Crystals of three elements: elastic constant C11, elastic constant C12, transverse speed of sound and volume per atom

The table lists the elastic constant C11, elastic constant C12, transverse speed of sound and volume per atom of 14 crystals of three elements, calculated with PET-OMat-S in UPET.

| crystal | structure | C11 (GPa) | C12 (GPa) | transverse speed of sound (km/s) | volume per atom (Å³) |
|---|---|---|---|---|---|
| CdSnSb2 | I-42d | 45.9 | 33.33 | 1.5 | 36.3 |
| AuSn2Sb | P-3m1 | 47.1 | 34.64 | 0.9 | 27.6 |
| Hg3TeS2 | P3m1 | 61.6 | 29.30 | 1.3 | 30.2 |
| RbOs2S6 | Fd-3m | 94.6 | 38.35 | 2.5 | 25.0 |
| NiSnTe2 | R-3m | 96.2 | 35.04 | 1.8 | 24.3 |
| Sr3Mn2O8 | R-3m | 111.7 | 51.39 | 2.7 | 14.2 |
| AuRhSn2 | P-3m1 | 118.1 | 74.34 | 1.8 | 21.4 |
| Al7As3P4 | R3m | 140.6 | 46.01 | 3.9 | 22.0 |
| ThPtSn | half-Heusler | 185.2 | 73.32 | 1.9 | 26.4 |
| Fe2Co3Ni3 | P4mm | 230.4 | 145.81 | 3.1 | 11.0 |
| ScIn3O6 | R3 | 265.7 | 133.49 | 3.2 | 13.0 |
| Zr2BC | P-3m1 | 308.7 | 113.82 | 4.3 | 13.8 |
| Zr4AlN3 | P6_3/mmc | 313.6 | 103.58 | 4.2 | 14.3 |
| FeCoO3 | R-3 | 326.7 | 136.50 | 4.2 | 9.6 |

In most pairs of crystals, the one with the higher elastic constant C12 also has the higher elastic constant C11. Fe2Co3Ni3 and Zr4AlN3 go against this tendency: Fe2Co3Ni3 has the higher elastic constant C12 (145.81 GPa against 103.58 GPa), yet its elastic constant C11 is lower (230.4 GPa against 313.6 GPa). The mean elastic constant C11 is 98.5 GPa for the 5 crystals that contain tin and 206.0 GPa for all others. Of all entries, FeCoO3 reaches the highest elastic constant C11 (326.7 GPa), while CdSnSb2 stays at the lowest (45.9 GPa).